In this exercise we look at 8 crystals of three elements. For each one, the formation energy, effective electron mass and density were calculated with PBEsol, using VASP.

| crystal | formation energy (eV/atom) | electron mass (mₑ) | density (g/cm³) |
|---|---|---|---|
| ScBi3O6 (P3m1) | −1.74 | 0.623 | 9.02 |
| HfSnO3 (Pnma) | −2.61 | 0.377 | 8.32 |
| Pb3P2O8 (C2) | −1.96 | 0.726 | 7.41 |
| Lu2Cl3F3 (P-6m2) | −2.78 | 0.990 | 6.79 |
| Tl2TeS4 (I4/m) | −0.06 | 0.319 | 5.94 |
| Cd2TeSe (Cm) | −0.45 | 0.048 | 5.75 |
| Li2GeSe3 (Imm2) | −0.75 | 0.332 | 3.86 |
| Li4AsH (I4_1/a) | −0.53 | 0.301 | 1.94 |

As a rule, effective electron mass and density move together in this table. A larger effective electron mass tends to come with a higher density, though not in every case. Compare Lu2Cl3F3 and ScBi3O6. Lu2Cl3F3 has the larger effective electron mass, 0.990 mₑ against 0.623 mₑ. But its density, 6.79 g/cm³, is lower than the 9.02 g/cm³ of ScBi3O6.